### Cadmium vacancies: maximum shift of a host atom, outward shift of the neighbours and defect formation energy

The table below lists the maximum shift of a host atom, outward shift of the neighbours and defect formation energy of 10 cadmium vacancies, as calculated with PET-MAD-S 1.6 in UPET.

```
crystal      crystal structure                                                defect  max. shift of a host atom (Å)  mean outward shift of neighbours (Å)  defect formation energy (eV)
Cd3Os4Si3                 C2/m  Cd vacancy (next to 4 Cd and 8 Os), cell of 29 atoms                          1.082                                -0.163                         0.561
MgCd2Hg3Te6               P3m1            Cd vacancy (site 2 of 2), cell of 35 atoms                          0.364                                -0.246                         2.550
Na2CdPb                  F-43m                          Cd vacancy, cell of 31 atoms                          0.363                                -0.201                         0.546
Cd5Te4Se                   R3m            Cd vacancy (site 3 of 5), cell of 29 atoms                          0.344                                -0.041                         2.958
Cd4TeSe2S                 P3m1  Cd vacancy (next to 3 Se and 1 Te), cell of 31 atoms                          0.269                                -0.220                         2.929
Cd5HgS6                   P3m1            Cd vacancy (site 3 of 5), cell of 35 atoms                          0.191                                -0.111                         4.100
CdPbSe2                   R-3m                          Cd vacancy, cell of 27 atoms                          0.165                                 0.146                         1.983
CdSnTe2                   R-3m                          Cd vacancy, cell of 27 atoms                          0.136                                 0.052                         0.739
CdAg                 CsCl type                          Cd vacancy, cell of 31 atoms                          0.109                                -0.109                         0.819
CdSe2                     Pa-3                          Cd vacancy, cell of 23 atoms                          0.062                                -0.027                         1.035
```

Of the crystals listed, the Cd vacancy in CdPbSe2 has the largest outward shift of the neighbours, at 0.146 Å, and the Cd vacancy in MgCd2Hg3Te6 the smallest outward shift of the neighbours, at -0.246 Å. As a rule, though with some exceptions, the crystals with a larger maximum shift of a host atom are those with a smaller outward shift of the neighbours.

The Cd vacancy in Cd3Os4Si3 departs from this tendency. Its maximum shift of a host atom is larger than that of the Cd vacancy in Cd4TeSe2S (1.082 Å against 0.269 Å), yet its outward shift of the neighbours is larger (-0.163 Å against -0.220 Å). The comparison of the Cd vacancy in Cd5Te4Se with the Cd vacancy in Cd5HgS6 likewise departs from the trend. Here the Cd vacancy in Cd5Te4Se exhibits the larger maximum shift of a host atom (0.344 Å versus 0.191 Å), yet its outward shift of the neighbours of -0.041 Å is larger than the -0.111 Å found for the Cd vacancy in Cd5HgS6. All defects are taken to be neutral. Their energies are given for atoms exchanged with the pure elements.